Calculated outward shift of the neighbours and defect formation energy of point defects in crystals that contain gallium

For 12 point defects in crystals that contain gallium, this entry gives outward shift of the neighbours and defect formation energy as obtained from PBEsol calculations in VASP 6.6.1.

```
crystal     crystal structure                                                               defect  mean outward shift of neighbours (Å)  defect formation energy (eV)
AlGa2BN4                   Pm                    Al-on-Ga antisite (site 2 of 2), cell of 32 atoms                                 -0.05                          -1.7
AlGa3As2N2               Cmm2                                   N-on-As antisite, cell of 32 atoms                                 -0.36                          -1.0
Ga4As3P                    Cm                     P-on-As antisite (site 3 of 3), cell of 32 atoms                                 -0.06                          -0.2
GaInO3                    R3c                                  In-on-Ga antisite, cell of 40 atoms                                  0.12                           1.0
Ga2SbP                  P-4m2  Sb vacancy, +1% biaxial strain in the (001) plane, cell of 31 atoms                                 -0.48                           2.0
Al3Ga2As5                 R3m                    As-on-Ga antisite (site 2 of 2), cell of 30 atoms                                  0.13                           2.0
Al3GaSb3As                R3m                                  Al-on-As antisite, cell of 32 atoms                                  0.05                           2.7
InGaZnO4                  R3m                  O vacancy (next to 1 Ga and 3 In), cell of 27 atoms                                 -0.01                           4.4
Al2Ga2PN3                P3m1                           Ga vacancy (4-fold site), cell of 31 atoms                                  0.13                           4.8
GaIn3N4                 P-43m                                         In vacancy, cell of 31 atoms                                  0.17                           6.2
GaIn7N8                  P3m1                           In vacancy (site 5 of 7), cell of 47 atoms                                  0.21                           6.6
Ga5InN6                  P3m1                           Ga vacancy (site 2 of 5), cell of 35 atoms                                  0.29                           7.6
```

In this set the outward shift of the neighbours is largest for the Ga vacancy in Ga5InN6 (0.29 Å) and smallest for the Sb vacancy in Ga2SbP (-0.48 Å). The defect formation energy and the outward shift of the neighbours mostly rise together in this table. The Sb vacancy in Ga2SbP runs against this tendency: its defect formation energy of 2.0 eV is higher than that of the Al-on-Ga antisite in AlGa2BN4 (-1.7 eV), yet its outward shift of the neighbours, -0.48 Å, is smaller than the -0.05 Å of the Al-on-Ga antisite in AlGa2BN4.

Defect energies are given for neutral defects, with atoms exchanged with the pure elements.